### Calculated maximum zone-centre phonon frequency without LO shift, mean nearest-neighbour distance and minimum optical phonon frequency for crystals of space group P-3m1

Listed here are 16 crystals of space group P-3m1 with their maximum zone-centre phonon frequency without LO shift, mean nearest-neighbour distance and minimum optical phonon frequency, as calculated with MACE-MPA-0 in MACE.

```
crystal      max. phonon at Γ, no LO shift (cm⁻¹)  mean nearest-neighbour distance (Å)  min. optical phonon at Γ (cm⁻¹)
CdPb2Se3                                   162.71                                2.997                             41.8
Ti4In2BO                                   451.22                                2.356                             60.3
MgSnPb4Te6                                 198.20                                3.196                             24.5
TiAl3Co2                                   312.06                                2.529                             77.7
AlPd2Si2                                   270.09                                2.456                             57.1
ZrHf2C2N                                   578.75                                2.289                             91.1
TaW2                                       193.88                                2.776                            143.3
ZrMo2N3                                    518.28                                2.186                            -61.6
Mn3Ga2Co6Ge                                250.18                                2.468                             93.5
Hf3Nb2SiN6                                 510.19                                2.168                           -133.3
Zr2HfN3                                    480.92                                2.269                             94.7
BaSr2Zr3O9                                 780.27                                2.265                           -134.8
LiSbTe2                                    198.85                                3.046                             66.9
ZrTi2Pb3S9                                 456.48                                2.505                           -126.1
K3Cr2AgO8                                  943.84                                1.954                            -34.9
CrAuSe2                                    180.52                                2.679                            -42.8
```

I find the largest mean nearest-neighbour distance for MgSnPb4Te6 and the smallest for K3Cr2AgO8, at 3.196 Å and 1.954 Å respectively. I see a general tendency for the maximum zone-centre phonon frequency without LO shift to be lower in crystals whose mean nearest-neighbour distance is larger. The tendency does not hold for LiSbTe2 and CrAuSe2: with 3.046 Å the mean nearest-neighbour distance of LiSbTe2 is larger than the 2.679 Å of CrAuSe2, while the maximum zone-centre phonon frequency without LO shift of LiSbTe2, 198.85 cm⁻¹, is higher than that of CrAuSe2, 180.52 cm⁻¹.

Imaginary frequencies are written here with a minus sign. When the table contains one, the structure is not stable in the form shown.